# Sulfur-doped crystals: calculated maximum atomic spin moment and gap between filled and empty levels

Calculations with LDA in SIESTA 5.4.2 provide the maximum atomic spin moment and gap between filled and empty levels of the 6 sulfur-doped crystals compiled below. Geometries were taken from a prior relaxation with PBE.

| crystal | crystal structure | defect | max. spin moment of an atom (μB) | gap between filled and empty levels (eV) |
|---|---|---|---|---|
| CsK3Br4 | Im-3m | S-doped, cell of 32 atoms | 0.840 | 0.000 |
| Rb3BrCl2 | P-6m2 | S-doped, cell of 24 atoms | 0.909 | 0.000 |
| Cs2PtCl6 | Fm-3m | S-doped, cell of 36 atoms | 0.813 | 0.000 |
| Si3N4 | P31c | S-doped, cell of 28 atoms | 0.314 | 0.149 |
| SrI2 | Pnma | S-doped, cell of 24 atoms | 0.784 | 0.320 |
| Mg2ZnCl6 | – | S-doped, sheet, cell of 27 atoms | 0.692 | 0.440 |

Across the table, gap between filled and empty levels and maximum atomic spin moment tend to run in opposite directions: crystals with a larger gap between filled and empty levels mostly have a smaller maximum atomic spin moment. The tendency does not hold for S-doped SrI2 relative to S-doped Si3N4: with 0.320 eV against 0.149 eV, S-doped SrI2 has the larger gap between filled and empty levels, but its maximum atomic spin moment of 0.784 μB is larger than that of S-doped Si3N4, 0.314 μB. The smallest maximum atomic spin moment in the table is that of S-doped Si3N4 (0.314 μB), and the largest maximum atomic spin moment is that of S-doped Rb3BrCl2 (0.909 μB).